For 12 crystals of space group I-4, the elastic constant C13, isotopically pure lattice thermal conductivity at 300 K and static permittivity given in the table were obtained from PBEsol calculations performed with VASP.

```
crystal   C13 (GPa)  lattice thermal conductivity at 300 K, single isotopes (W/(m K))  static relative permittivity
AlPSe4         20.9                                                                 2                         10.04
AlPS4          23.3                                                                 6                          7.93
BPSe4          28.1                                                                 6                         10.11
Ga2CdSe4       30.8                                                                 5                         10.96
Al2CdSe4       30.9                                                                 5                          9.25
LiBePS4        31.8                                                                 7                          7.44
Ga2HgS4        34.2                                                                 3                         11.53
Al2CdS4        34.4                                                                 7                          8.19
AlNO4          43.2                                                                 8                          5.19
BAsO4          44.1                                                                35                          5.75
LiPbBO4        60.0                                                                 7                         11.19
YAl2InN4      139.2                                                                21                         11.38
```

The highest elastic constant C13 in the table is found for YAl2InN4, at 139.2 GPa, and the lowest for AlPSe4, at 20.9 GPa. A higher isotopically pure lattice thermal conductivity at 300 K is mostly found in crystals whose elastic constant C13 is also higher. For Ga2HgS4 and AlPS4 the tendency does not hold. With 34.2 GPa, the elastic constant C13 of Ga2HgS4 is higher than the 23.3 GPa of AlPS4, yet its isotopically pure lattice thermal conductivity at 300 K, 3 W/(m K), is lower than 6 W/(m K). An additional exception appears for Al2CdSe4 and BPSe4, where the higher elastic constant C13 belongs to Al2CdSe4 (30.9 GPa, as opposed to 28.1 GPa) even though the isotopically pure lattice thermal conductivity at 300 K of Al2CdSe4 is lower (5 W/(m K) compared with 6 W/(m K)).